A table of minimum direct gap and density for crystals that contain silicon

The values in the table below are the minimum direct gap and density of 7 crystals that contain silicon, calculated with vdW-DF-C09 using SIESTA. The mean atomic mass is listed only for reference, since it follows from the formula rather than from the calculations.

```
crystal	structure	minimum direct gap (eV)	density (g/cm³)	mean atomic mass (u)
Ru4Si3Ge	R3	0.28	8.67	70.1
Hf2SiGeO8	C2/m	1.37	7.59	48.8
Si4GeC5	I-4m2	1.52	3.74	24.5
MgSc2SiO6	P-6m2	1.95	3.68	23.8
ZrSiO4	I4_1/amd	4.88	4.63	30.6
SiGe	wurtzite	0.44	3.84	50.4
LiSiNO	Pca2_1	5.59	2.72	16.3
```

The minimum direct gap and the mean atomic mass broadly run against each other here, so that a larger minimum direct gap usually comes with a lower mean atomic mass. ZrSiO4 and Si4GeC5 go against the trend. With a minimum direct gap of 4.88 eV, ZrSiO4 lies above Si4GeC5 at 1.52 eV, while its mean atomic mass is higher, at 30.6 u against 24.5 u. If you separate out the 4 crystals that contain germanium, their mean minimum direct gap is 0.90 eV, against 4.14 eV for the remaining ones. The minimum direct gap ranges from 0.28 eV for Ru4Si3Ge up to 5.59 eV for LiSiNO.